Calculated elastic constant C33, mean nearest-neighbour distance and Young's modulus for crystals of space group P6_3mc

For 10 crystals of space group P6_3mc, the elastic constant C33, mean nearest-neighbour distance and Young's modulus were calculated at the SevenNet-l3i5 level in SevenNet 0.13.0. The results are tabulated below.

| crystal | C33 (GPa) | mean nearest-neighbour distance (Å) | Young's modulus (GPa) |
|---|---|---|---|
| MoSiC2 | 455.2 | 1.917 | 178.06 |
| Mg2Ge3O8 | 191.8 | 1.935 | 178.83 |
| TiSiO4 | 147.4 | 1.663 | 67.56 |
| MgCd4O5 | 142.2 | 2.156 | 61.53 |
| CdO | 137.3 | 2.231 | 56.25 |
| Ga2InP3 | 134.9 | 2.423 | 87.59 |
| CuO | 134.5 | 1.956 | 11.90 |
| Ga2InAs3 | 96.2 | 2.535 | 67.27 |
| Zn3Te2Se | 89.4 | 2.584 | 51.64 |
| Mg3Te2Se | 57.0 | 2.704 | 36.07 |

The elastic constant C33 ranged from 57.0 GPa for Mg3Te2Se to 455.2 GPa for MoSiC2. In most cases, the crystals with the larger mean nearest-neighbour distance showed the lower elastic constant C33.

CdO and CuO went against this trend. CdO had the larger mean nearest-neighbour distance of the two (2.231 Å against 1.956 Å), yet its elastic constant C33 was higher: 137.3 GPa against 134.5 GPa. The mean nearest-neighbour distance of MoSiC2 (1.917 Å) was close to that of Mg2Ge3O8 (1.935 Å), while the elastic constant C33 differed markedly, at 455.2 GPa and 191.8 GPa.